Debye temperature and formation energy in crystals that contain carbon

For 16 crystals that contain carbon, the Debye temperature and formation energy were calculated with SevenNet-0 using SevenNet 0.13.0, and the results are collected in the following table.

```json
[
  {"crystal": "HfCrC2 (R-3m)", "elastic Debye temperature (K)": 499.70, "formation energy (eV/atom)": -0.407},
  {"crystal": "Ti3VC4 (Pm-3m)", "elastic Debye temperature (K)": 840.67, "formation energy (eV/atom)": -0.792},
  {"crystal": "TaMo3C4 (Pm-3m)", "elastic Debye temperature (K)": 342.94, "formation energy (eV/atom)": -0.104},
  {"crystal": "Zr2HfCN2 (P-3m1)", "elastic Debye temperature (K)": 505.49, "formation energy (eV/atom)": -1.510},
  {"crystal": "HfTiC2 (R3m)", "elastic Debye temperature (K)": 290.24, "formation energy (eV/atom)": -0.263},
  {"crystal": "Nb2CN (Imm2)", "elastic Debye temperature (K)": 616.85, "formation energy (eV/atom)": -0.553},
  {"crystal": "Hf4C3O (R-3m)", "elastic Debye temperature (K)": 416.58, "formation energy (eV/atom)": -1.431},
  {"crystal": "HfTa2Nb2C5 (R3m)", "elastic Debye temperature (K)": 507.62, "formation energy (eV/atom)": -0.687},
  {"crystal": "WSiC2 (P6_3mc)", "elastic Debye temperature (K)": 376.12, "formation energy (eV/atom)": 0.174},
  {"crystal": "Ta6CN2 (P312)", "elastic Debye temperature (K)": 321.27, "formation energy (eV/atom)": -0.826},
  {"crystal": "TaMoC2 (P-3m1)", "elastic Debye temperature (K)": 476.10, "formation energy (eV/atom)": -0.169},
  {"crystal": "Hf2Ti2NbC4N (Imm2)", "elastic Debye temperature (K)": 577.61, "formation energy (eV/atom)": -1.054},
  {"crystal": "Ti3TaC4 (Pm-3m)", "elastic Debye temperature (K)": 665.76, "formation energy (eV/atom)": -0.898},
  {"crystal": "NbVCN (P3m1)", "elastic Debye temperature (K)": 596.38, "formation energy (eV/atom)": -0.551},
  {"crystal": "Ge3C5 (P-43m)", "elastic Debye temperature (K)": 717.69, "formation energy (eV/atom)": 0.610},
  {"crystal": "Nb2CO (Imm2)", "elastic Debye temperature (K)": 494.13, "formation energy (eV/atom)": -0.939}
]
```

The values of formation energy span the interval between Zr2HfCN2, at −1.510 eV/atom, and Ge3C5, at 0.610 eV/atom. In this table, the Debye temperature and the formation energy show no clear relation to each other. A similar Debye temperature does not guarantee a similar formation energy. For HfCrC2 the two values are 499.70 K and −0.407 eV/atom, and for Zr2HfCN2 they are 505.49 K and −1.510 eV/atom.